Results for crystals of four elements: band gaps

This page collects calculated band gaps for 6 crystals of four elements. The calculations used PBE0 as implemented in Quantum ESPRESSO. The crystal structures were relaxed beforehand with LDA. Mean atomic masses come directly from the formulas, not from the calculations.

```
crystal	mean atomic mass (u)	band gap (eV)
ZrHf2TiO8 (P-4m2)	52	4.5
RbKH4N2 (Pm)	20	4.4
KNaH4N2 (Pm)	12	4.2
CsBa2PCl2 (P-6m2)	85	2.6
CsBa2PBr2 (P-6m2)	100	2.5
CsBa2PI2 (P-6m2)	115	2.5
```

Crystals with a larger band gap mostly have a lower mean atomic mass. Compare ZrHf2TiO8 and KNaH4N2: the band gap of ZrHf2TiO8 is larger (4.5 eV against 4.2 eV), while its mean atomic mass of 52 u is higher than the 12 u of KNaH4N2. A calculated structure is not proof that a crystal can be made. Several of the crystals here are known only from calculations.